# Maximum gap near the Fermi level, distance to the site's neighbours and change in volume per atom of point defects in crystals that contain magnesium

This exercise uses 11 point defects in crystals that contain magnesium. Their maximum gap near the Fermi level, distance to the site's neighbours and change in volume per atom come from calculations with PBEsol in VASP.

| crystal | crystal structure | defect | max. gap near the Fermi level (eV) | mean distance to neighbours (Å) | change in volume (%) |
|---|---|---|---|---|---|
| MgO2 | Pa-3 | Be-doped, cell of 48 atoms | 3.837 | 1.8980 | −2.1 |
| BaMg2Bi2 | P-3m1 | 25% Sn | 0.253 | 2.9394 | −0.6 |
| Mg2Zn3O5 | Cm | Al-doped, cell of 30 atoms | 1.598 | 1.8019 | 0.1 |
| Mg3Zn2S5 | I4/mmm | 6.67% Ag | 0.682 | 2.6205 | 0.7 |
| MgSO4 | Pnma | 6.25% N | 4.394 | 1.5612 | 1.7 |
| CaMgS2 | R-3m | In-doped, cell of 28 atoms | 1.859 | 2.7667 | 2.1 |
| MgZn2CdSe4 | Pm | 25% Ga | 0.534 | 2.5717 | 2.5 |
| MgSiN2 | R-3m | In-doped, cell of 28 atoms | 3.247 | 2.2726 | 4.7 |
| MgZnO2 | Pmm2 | 8.33% Bi | 1.596 | 2.3024 | 4.8 |
| CaMg4O5 | R-3m | 6.67% P | 2.524 | 2.4113 | 7.0 |
| Mg5Zn2O7 | R-3m | 20% Al | 1.937 | 2.0029 | 10.4 |

- The maximum gap near the Fermi level and the distance to the site's neighbours mostly move in opposite ways. A crystal with a larger maximum gap near the Fermi level usually has a smaller distance to the site's neighbours.
- The trend fails for In-doped MgSiN2 and Al-doped Mg2Zn3O5. Their maximum gap near the Fermi level values are 3.247 eV and 1.598 eV. Their distance to the site's neighbours values are 2.2726 Å and 1.8019 Å. The distance to the site's neighbours of In-doped MgSiN2 is larger, although its maximum gap near the Fermi level is larger.
- The tendency fails for In-doped CaMgS2 and MgZn2CdSe4 with 25% Ga too. For In-doped CaMgS2, the maximum gap near the Fermi level is 1.859 eV. For MgZn2CdSe4 with 25% Ga, it is 0.534 eV. So In-doped CaMgS2 has the larger maximum gap near the Fermi level. But the distance to the site's neighbours of In-doped CaMgS2 is 2.7667 Å, and that of MgZn2CdSe4 with 25% Ga is 2.5717 Å. The distance to the site's neighbours of In-doped CaMgS2 is therefore larger.
- Now group the crystals. Those that contain oxygen number 6. Their distance to the site's neighbours averages 1.9963 Å, against 2.6342 Å for the others.